**Effective electron mass, basal-plane lattice thermal conductivity at 300 K, effective hole mass and maximum zone-centre phonon frequency without LO shift of crystals of space group R3m**

Below are 10 crystals of space group R3m. For each one the table gives the effective electron mass, basal-plane lattice thermal conductivity at 300 K, effective hole mass and maximum zone-centre phonon frequency without LO shift, as calculated with r2SCAN in the unnamed plane-wave code.

```json
[
  {"crystal": "In5As3P2", "electron mass (mₑ)": 0.03, "basal-plane lattice thermal conductivity at 300 K (W/(m K))": 28, "hole mass (mₑ)": 0.078, "max. phonon at Γ, no LO shift (cm⁻¹)": 325.04},
  {"crystal": "AlGa4Sb5", "electron mass (mₑ)": 0.04, "basal-plane lattice thermal conductivity at 300 K (W/(m K))": 34, "hole mass (mₑ)": 0.080, "max. phonon at Γ, no LO shift (cm⁻¹)": 325.25},
  {"crystal": "AlGa4As5", "electron mass (mₑ)": 0.07, "basal-plane lattice thermal conductivity at 300 K (W/(m K))": 39, "hole mass (mₑ)": 0.144, "max. phonon at Γ, no LO shift (cm⁻¹)": 376.26},
  {"crystal": "Ga3In2N5", "electron mass (mₑ)": 0.09, "basal-plane lattice thermal conductivity at 300 K (W/(m K))": 66, "hole mass (mₑ)": 0.288, "max. phonon at Γ, no LO shift (cm⁻¹)": 717.27},
  {"crystal": "Ga3In2P5", "electron mass (mₑ)": 0.16, "basal-plane lattice thermal conductivity at 300 K (W/(m K))": 35, "hole mass (mₑ)": 0.253, "max. phonon at Γ, no LO shift (cm⁻¹)": 380.01},
  {"crystal": "Ga2In5P7", "electron mass (mₑ)": 0.16, "basal-plane lattice thermal conductivity at 300 K (W/(m K))": 32, "hole mass (mₑ)": 0.207, "max. phonon at Γ, no LO shift (cm⁻¹)": 369.63},
  {"crystal": "Al2GaIn2P5", "electron mass (mₑ)": 0.16, "basal-plane lattice thermal conductivity at 300 K (W/(m K))": 40, "hole mass (mₑ)": 0.292, "max. phonon at Γ, no LO shift (cm⁻¹)": 460.13},
  {"crystal": "AlGa4N5", "electron mass (mₑ)": 0.20, "basal-plane lattice thermal conductivity at 300 K (W/(m K))": 145, "hole mass (mₑ)": 0.487, "max. phonon at Γ, no LO shift (cm⁻¹)": 795.07},
  {"crystal": "AlGa4P5", "electron mass (mₑ)": 0.35, "basal-plane lattice thermal conductivity at 300 K (W/(m K))": 66, "hole mass (mₑ)": 0.251, "max. phonon at Γ, no LO shift (cm⁻¹)": 458.70},
  {"crystal": "Ga3B2P5", "electron mass (mₑ)": 0.41, "basal-plane lattice thermal conductivity at 300 K (W/(m K))": 37, "hole mass (mₑ)": 0.263, "max. phonon at Γ, no LO shift (cm⁻¹)": 759.25}
]
```

In most cases, the crystals with a higher basal-plane lattice thermal conductivity at 300 K also show a higher maximum zone-centre phonon frequency without LO shift. Counterexample: AlGa4P5, basal-plane lattice thermal conductivity at 300 K 66 W/(m K), maximum zone-centre phonon frequency without LO shift 458.70 cm⁻¹, against Ga3B2P5, basal-plane lattice thermal conductivity at 300 K 37 W/(m K), maximum zone-centre phonon frequency without LO shift 759.25 cm⁻¹. The basal-plane lattice thermal conductivity at 300 K is higher for AlGa4P5, the maximum zone-centre phonon frequency without LO shift lower. On average, the basal-plane lattice thermal conductivity at 300 K is 40 W/(m K) for the 6 crystals that contain phosphorus, and 71 W/(m K) for the others.